This table holds calculated volume per atom and density for 11 crystals that contain tin. I ran the calculations in VASP 6.6.1 at the r2SCAN level. The column with the mean atomic mass is taken from the formula, not from the calculations.

| crystal | structure | mean atomic mass (u) | volume per atom (Å³) | density (g/cm³) |
|---|---|---|---|---|
| Sn4TeSeS6 | C2 | 72.8 | 31.027 | 3.90 |
| SnSe | P4_2/mmc | 98.8 | 30.226 | 5.43 |
| Si3Ge3Sn4 | Imm2 | 77.7 | 26.473 | 4.87 |
| Si3Sn6C | Cm | 80.9 | 25.690 | 5.23 |
| LiAuSn2 | P-3m1 | 110.3 | 22.634 | 8.09 |
| Pd5PtSn8 | P2/m | 119.8 | 21.215 | 9.37 |
| Au12Sn3Sb | Fmm2 | 177.6 | 19.319 | 15.26 |
| Ti6InSn | Pm-3 | 65.1 | 17.959 | 6.02 |
| Ni2Pd4GeSn2 | Pm | 94.8 | 15.623 | 10.07 |
| CaSn2PbO6 | I-42m | 58.1 | 13.053 | 7.39 |
| CaTi2SnO6 | P4mm | 35.1 | 12.611 | 4.62 |

No crystal here has a density above that of Au12Sn3Sb (15.26 g/cm³) or below that of Sn4TeSeS6 (3.90 g/cm³). In most pairs of crystals, the one with the higher mean atomic mass also has the higher density. The tendency does not hold for Si3Ge3Sn4 and CaSn2PbO6. The mean atomic mass of Si3Ge3Sn4 is higher (77.7 u against 58.1 u), but its density (4.87 g/cm³) is lower than that of CaSn2PbO6 (7.39 g/cm³). Because the atoms of Si3Ge3Sn4 occupy 26.473 Å³ each and those of CaSn2PbO6 occupy 13.053 Å³, Si3Ge3Sn4 ends up less dense, even with the larger mean atomic mass.